## Crystals of space group Cm, calculated transverse speed of sound, density and Poisson's ratio

Calculated values (PET-OMAD-S, UPET) of the transverse speed of sound, density and Poisson's ratio are tabulated for 15 crystals of space group Cm.

| crystal | transverse speed of sound (km/s) | density (g/cm³) | Poisson's ratio |
|---|---|---|---|
| Mg5TeSe2S2 | 3.27 | 3.9 | 0.233 |
| Si4Ge2SnC3 | 4.08 | 4.5 | 0.250 |
| Si7Ge3C4 | 4.49 | 3.9 | 0.252 |
| Na2In2SeS3 | 2.52 | 4.3 | 0.252 |
| TaNbC2 | 3.62 | 11.3 | 0.283 |
| AlGaIn4As6 | 2.29 | 5.3 | 0.290 |
| TaReWP3 | 3.02 | 12.3 | 0.292 |
| Si3GeSn2 | 2.51 | 4.4 | 0.308 |
| ZnCdSe2 | 1.89 | 5.5 | 0.341 |
| ZnCd6Te6Se | 1.60 | 5.8 | 0.343 |
| MgZnSe2 | 2.08 | 4.2 | 0.345 |
| Ta4Nb2AsPC4 | 2.62 | 10.5 | 0.347 |
| ZnHg3Te2Se2 | 1.39 | 7.5 | 0.358 |
| Mg3Cd5Te8 | 1.50 | 5.1 | 0.363 |
| Mg2Cd2Se3S | 1.79 | 4.3 | 0.375 |

A tendency is seen for the Poisson's ratio to be lower in crystals whose transverse speed of sound is higher. Ta4Nb2AsPC4 and AlGaIn4As6 run against this. Ta4Nb2AsPC4 has the higher transverse speed of sound (2.62 km/s against 2.29 km/s), but its Poisson's ratio, 0.347, is higher than the 0.290 of AlGaIn4As6.

Transverse speed of sound: maximum for Si7Ge3C4 (4.49 km/s), minimum for ZnHg3Te2Se2 (1.39 km/s). Averaged over the 4 crystals that contain carbon, the transverse speed of sound is 3.70 km/s. Over the remaining crystals it is 2.17 km/s. Calculations of this kind do not show whether all of these crystals can be made. Some of them exist only on paper.